The table below lists the Poisson's ratio, Young's modulus and Fermi velocity of 8 crystals of space group R-3m, calculated with r2SCAN in the unnamed code.

| crystal | Poisson's ratio | Young's modulus (GPa) | mean Fermi velocity (×10⁵ m/s) |
|---|---|---|---|
| Ti2CO | 0.246 | 363.3 | 4.72 |
| AlRh | 0.324 | 200.0 | 5.66 |
| HfNbSi2 | 0.306 | 160.1 | 4.16 |
| TiTaSi2 | 0.330 | 142.1 | 4.39 |
| SrSi2 | 0.199 | 109.5 | 4.23 |
| Gd2C | 0.270 | 68.6 | 3.43 |
| AlAu | 0.419 | 55.5 | 11.15 |
| AlIn | 0.454 | 14.3 | 14.42 |

Crystals with a higher Poisson's ratio generally have a higher Fermi velocity as well, although the trend is not without exceptions. Compare HfNbSi2 with Ti2CO: the former has the higher Poisson's ratio, at 0.306 against 0.246, but its Fermi velocity of 4.16 ×10⁵ m/s is lower than the 4.72 ×10⁵ m/s of Ti2CO. Another such case is Gd2C. Its Poisson's ratio is higher than that of SrSi2 (0.270 and 0.199 respectively), yet its Fermi velocity is lower (3.43 ×10⁵ m/s as opposed to 4.23 ×10⁵ m/s). Of the crystals listed, AlIn has the highest Fermi velocity (14.42 ×10⁵ m/s) and Gd2C the lowest (3.43 ×10⁵ m/s). The mean Fermi velocity is 10.41 ×10⁵ m/s among the 3 crystals that contain aluminium and 4.19 ×10⁵ m/s among the rest.